The table below covers 9 crystals that contain indium. Its columns give the volumes per atom. None of these values was measured. They come from PET-MAD-S 1.6 calculations in UPET 0.3.1. No calculation is behind the mean atomic mass. You can read it off the formula.

```
crystal            mean atomic mass (u)  volume per atom (Å³)
Ga3InN4 (I-42m)                   47.50                12.328
Al2In3Sb4As (R3m)                 96.04                31.308
AlIn3Cd2O8 (R-3m)                 51.73                12.948
AlGa2InP4 (Cm)                    50.64                21.582
Li3In2Bi2 (C2/m)                  95.49                24.073
ZnGaInTe4 (I-4)                  108.62                32.233
Sc2In (P6_3/mmc)                  68.24                23.087
Al2GaIn2As5 (Cm)                  72.79                24.933
InWAs3 (R-3c)                    104.69                21.861
```

In most cases a higher mean atomic mass goes with a larger volume per atom. The tendency does not always hold. For InWAs3 the mean atomic mass is 104.69 u, for Al2GaIn2As5 it is 72.79 u. The volume per atom of InWAs3 is 21.861 Å³, which is smaller than the 24.933 Å³ of Al2GaIn2As5. The largest volume per atom belongs to ZnGaInTe4 (32.233 Å³). The smallest volume per atom belongs to Ga3InN4 (12.328 Å³).